# Computed shear modulus and volume per atom for crystals that contain copper

We calculated the shear modulus and volume per atom of 6 crystals that contain copper using r2SCAN as implemented in GPAW. The table below collects the values.

```
crystal               shear modulus (GPa)  volume per atom (Å³)
AlCu3 (Fm-3m)                          43                  12.1
Al2Cu (I4/mcm)                         43                  14.5
Cu2Ge (antifluorite)                   23                  14.9
CuAu3 (Cu3Au type)                     30                  16.4
Cu2S (Pn-3m)                            1                  19.7
TlCuTe2 (P-4m2)                        17                  31.3
```

The volume per atom ranged from 12.1 Å³ for AlCu3 to 31.3 Å³ for TlCuTe2. Broadly, the crystals with the higher shear moduli were those with the smaller volumes per atom. The tendency did not hold for CuAu3 and Cu2Ge. Although CuAu3 had the higher shear modulus, 30 GPa against 23 GPa, its volume per atom was larger (16.4 Å³ against 14.9 Å³).